### A table of density of states near the Fermi level and substitution energy for hafnium-doped crystals

We calculated the density of states near the Fermi level and substitution energy of 15 hafnium-doped crystals with PBEsol, using GPAW. The table shows the results.

\begin{tabular}{lrrrr}
\hline
crystal & crystal structure & defect & DOS within 0.4 eV of the Fermi level (states/eV per atom) & substitution energy (eV) \\
\hline
LaB6 & Pm-3m & Hf-doped, cell of 28 atoms & 0.14 & 4.10 \\
TiBe12 & I4/mmm & Hf-doped, cell of 52 atoms & 0.20 & -0.09 \\
WSiGe & I4mm & Hf-doped, cell of 27 atoms & 0.24 & -0.50 \\
TaSiAs & P4/nmm & Hf-doped, cell of 24 atoms & 0.24 & -0.64 \\
ZrTaC2 & P-3m1 & Hf-doped, cell of 36 atoms & 0.25 & -0.13 \\
TaNbSi4 & P2 & Hf-doped, cell of 36 atoms & 0.30 & 0.19 \\
ZrTiH4 & C2/m & Hf-doped, cell of 24 atoms & 0.33 & 0.21 \\
MnB2 & P6/mmm & Hf-doped, cell of 24 atoms & 0.34 & -0.89 \\
TiSi2 & Fddd & Hf-doped, cell of 36 atoms & 0.36 & 0.37 \\
Ta2Nb2C3 & R3m & Hf-doped, cell of 28 atoms & 0.37 & -0.33 \\
Ta3Nb2VC3 & P3m1 & Hf-doped, cell of 36 atoms & 0.45 & 0.01 \\
TiNi3As4 & P-3m1 & Hf-doped, cell of 32 atoms & 0.49 & -0.01 \\
SrAg2 & Imma & Hf-doped, cell of 24 atoms & 0.53 & 2.26 \\
CaTaFe4 & F-43m & Hf-doped, cell of 24 atoms & 0.82 & -0.66 \\
ZrAg & R-3m & Hf-doped, cell of 32 atoms & 0.91 & 0.14 \\
\hline
\end{tabular}

In this table, the substitution energy and the density of states near the Fermi level show no clear relation. Hf-doped ZrAg has the highest density of states near the Fermi level in the table, 0.91 states/eV per atom, and Hf-doped LaB6 has the lowest, 0.14 states/eV per atom. The defects are neutral, and their energies are given for atoms exchanged with the pure elements.